# Computed maximum atomic spin moment, density of states near the Fermi level and work function for a set of films that contain nickel

The table lists the maximum atomic spin moment, density of states near the Fermi level and work function of 16 films that contain nickel, calculated with r2SCAN in VASP 6.6.1. Crystal structures were relaxed beforehand with PBEsol.

| crystal | crystal structure | film | max. spin moment of an atom (μB) | DOS within 0.2 eV of the Fermi level (states/eV per atom) | work function (eV) |
|---|---|---|---|---|---|
| Co2Ni(0001) | CdI2 type | 18.0 Å | 1.9 | 0.98 | 5.20 |
| CoNiPt(110) | I4mm | 5.6 Å | 2.2 | 1.00 | 5.09 |
| FeNi2(001) | P2/m | 6.0 Å | 3.1 | 0.88 | 5.07 |
| FeCoNi2(110) | Pmmm | 4.0 Å | 3.1 | 0.81 | 5.03 |
| Ni3Cu2(0001) | – | 10 Å, Cu at the surface | 0.7 | 0.93 | 4.98 |
| FeNi3(100) | Pmmn | 4.0 Å | 3.2 | 0.95 | 4.90 |
| CoNi2(0001) | CdI2 type | 12.0 Å | 1.9 | 0.96 | 4.74 |
| NiPd(11-20) | WC type | 5.3 Å | 1.1 | 1.02 | 4.59 |
| FeNi(110) | P4/mmm | 3.5 Å | 3.1 | 0.88 | 4.58 |
| Co4Ni(001) | Immm | 6.1 Å | 2.0 | 0.87 | 4.50 |
| FeNiB(110) | Fmmm | 3.6 Å | 2.9 | 0.66 | 4.45 |
| Co3Ni2(001) | C2/m | 7.7 Å | 2.0 | 1.01 | 4.44 |
| CoNiCu(11-20) | P3m1 | 6.2 Å | 2.1 | 0.71 | 4.41 |
| MnGaNi2(100) | I4/mmm | 5.6 Å | 4.1 | 0.59 | 4.38 |
| NiCu(110) | C2/m | 4.7 Å | 0.8 | 0.81 | 4.24 |
| Fe4Ni(110) | I4/m | 4.4 Å | 3.1 | 1.03 | 3.98 |

Extremes of work function: maximum 5.20 eV (Co2Ni(0001)), minimum 3.98 eV (Fe4Ni(110)). The data show no systematic dependence of density of states near the Fermi level on work function. The work function of Co3Ni2(001), 4.44 eV, is close to that of CoNiCu(11-20), 4.41 eV. Their density of states near the Fermi level differs markedly, 1.01 states/eV per atom against 0.71 states/eV per atom.